# Sheets that contain antimony: calculated electron affinity, ionisation energy and minimum direct gap

Listed are 15 sheets that contain antimony with their electron affinity, ionisation energy and minimum direct gap, as calculated by HSE06 in VASP 6.6.1. The geometries were taken from an earlier relaxation with PBE+D3(BJ).

| crystal | form | electron affinity (eV) | ionisation energy (eV) | minimum direct gap (eV) |
|---|---|---|---|---|
| SbBrO | 2 layers | 4.86 | 7.26 | 3.1 |
| Sb4Se3S3 | single layer | 4.81 | 5.88 | 1.3 |
| Sb2TeSeS | single layer | 4.33 | 5.40 | 1.3 |
| Sb2Se3 | 2 layers | 4.10 | 5.32 | 1.4 |
| Sb4Te3Se3 | single layer | 4.39 | 5.34 | 1.3 |
| BiSb3Te6 | 3 layers | 4.26 | 4.77 | 0.5 |
| SbI3 | 2 layers | 3.81 | 6.49 | 2.7 |
| Sb2S3 | 3 layers | 5.04 | 5.77 | 0.7 |
| BiSb3Te4Se2 | single layer | 4.19 | 5.26 | 1.4 |
| Bi2Sb2Te3Se3 | 2 layers | 4.58 | 5.21 | 0.7 |
| BiSb3Te5Se | single layer | 4.19 | 5.23 | 1.3 |
| Sb2Te2O | 2 layers | 4.05 | 4.85 | 0.8 |
| Bi3SbTe6 | 2 layers | 4.34 | 5.13 | 0.8 |
| SbBr3 | 4 layers | 4.13 | 7.06 | 2.9 |
| MgSbSe3 | single layer | 4.59 | 6.49 | 2.0 |

- Values of the minimum direct gap range from 0.5 eV for BiSb3Te6 to 3.1 eV for SbBrO.
- Crystals with a larger minimum direct gap tend to have a higher ionisation energy as well, though not without exceptions.
- An exception is seen for BiSb3Te5Se and Sb2S3: BiSb3Te5Se has the larger minimum direct gap of the two (1.3 eV against 0.7 eV), yet its ionisation energy is lower (5.23 eV against 5.77 eV).
- A mean minimum direct gap of 1.0 eV is obtained for the 8 crystals that contain tellurium, compared with 2.0 eV for the rest.